The table lists the formation energy and volume per atom of 13 crystals that contain niobium, calculated with PBE+D3(BJ) in VASP. The column for mean atomic mass was derived from the chemical formula, not calculated.

```
crystal            formation energy (eV/atom)  mean atomic mass (u)  volume per atom (Å³)
TiNbS4 (P3m1)                          -1.269                 44.84                 18.51
NbCuSe2O7 (Cmcm)                       -1.267                 38.76                 13.46
NbWS4 (P-3m1)                          -1.040                 67.50                 17.99
NbMo3S8 (Pmm2)                         -1.040                 53.10                 17.50
NbW3S8 (Pmm2)                          -0.997                 75.08                 17.62
LuNbSe6 (Pm)                           -0.859                 92.71                 22.24
NbReSeS3 (P3m1)                        -0.701                 75.71                 18.48
NbReMo2Se8 (Imm2)                      -0.678                 91.90                 19.91
NbBrN (P-3m1)                          -0.557                 62.27                 17.26
ScNbP2Cl2 (P-6m2)                      -0.537                 45.12                 18.84
NbSn3S8 (P-6m2)                        -0.449                 58.79                 20.90
NbAlBi2Cl2 (P2/m)                      -0.332                101.46                 24.57
NbVSn2Te8 (P2/m)                       -0.166                116.84                 27.86
```

At -0.166 eV/atom, NbVSn2Te8 showed the highest formation energy of the table. TiNbS4 showed the lowest formation energy, at -1.269 eV/atom. A larger volume per atom generally went together with a higher formation energy.

One exception was TiNbS4: its volume per atom was larger than that of NbBrN (18.51 Å³ against 17.26 Å³), yet its formation energy was lower (-1.269 eV/atom against -0.557 eV/atom). Although TiNbS4 and NbReSeS3 were nearly matched in volume per atom (18.51 Å³ against 18.48 Å³), the formation energy came out at -1.269 eV/atom for TiNbS4 and -0.701 eV/atom for NbReSeS3.